For 13 crystals of the CsCl type, the density of states near the Fermi level, lattice parameter a and density were computed with MS2 using VASP, and the results are collected in the following table. The mean atomic mass listed for each crystal is fixed by its formula rather than computed.

```
crystal	DOS within 0.2 eV of the Fermi level (states/eV per atom)	a (Å)	mean atomic mass (u)	density (g/cm³)
TiSi	1.412	3.097	37.98	4.246
MnAl	0.762	2.923	40.96	5.447
MnSi	0.983	2.765	41.51	6.524
BeNi	0.438	2.574	33.85	6.561
MgPd	0.438	3.148	65.36	6.958
TiAg	0.696	3.256	77.87	7.494
MnZn	0.369	2.946	60.16	7.814
AlRu	0.783	2.979	64.03	8.044
AlRh	0.232	2.973	64.95	8.209
BePd	0.388	2.799	57.72	8.742
NbMo	0.583	3.220	94.43	9.391
TaMo	0.590	3.203	138.45	13.989
OsSi	0.128	2.933	109.16	14.374
```

A broad positive relation between mean atomic mass and lattice parameter a is observed: a higher mean atomic mass mostly goes with a larger lattice parameter a. This does not hold for OsSi compared with TiSi. With a higher mean atomic mass, 109.16 u versus 37.98 u, OsSi nonetheless has a smaller lattice parameter a, 2.933 Å versus 3.097 Å. Of the crystals listed, TiAg has the largest lattice parameter a, 3.256 Å, and BeNi has the smallest lattice parameter a, 2.574 Å.